### Crystals of space group Immm that contain boron: density and mean nearest-neighbour distance from calculation

Using UPET 0.3.1, the density and mean nearest-neighbour distance of the 13 crystals of space group Immm that contain boron collected in this table were computed with PET-MAD-S 1.6. Mean atomic masses were obtained from the formulas and are not outputs of the calculations.

```
crystal	density (g/cm³)	mean nearest-neighbour distance (Å)	mean atomic mass (u)
MgHfB4	7.0	2.026	41.01
Sc2InB2N5	4.9	1.890	29.64
MoB4	5.5	1.860	27.84
Ta3B4	13.5	2.059	83.73
MgTiB4	3.6	1.972	19.24
ZrHfB4	8.6	2.052	52.16
Co2MoB4	7.6	1.923	36.72
V3B4	5.5	1.950	28.01
WB4	8.9	1.886	45.42
NbVB4	6.0	1.958	31.18
Cr3B4	6.1	1.914	28.46
Al2BN3	4.0	1.851	17.80
CoW2B2	14.6	2.104	89.65
```

In most cases, a higher mean atomic mass goes together with a larger mean nearest-neighbour distance. This does not hold for WB4 compared with MgTiB4. With a higher mean atomic mass, 45.42 u versus 19.24 u, WB4 nonetheless has a smaller mean nearest-neighbour distance, 1.886 Å versus 1.972 Å. With 2.104 Å, CoW2B2 shows the largest mean nearest-neighbour distance in the table, while the smallest mean nearest-neighbour distance, 1.851 Å, belongs to Al2BN3.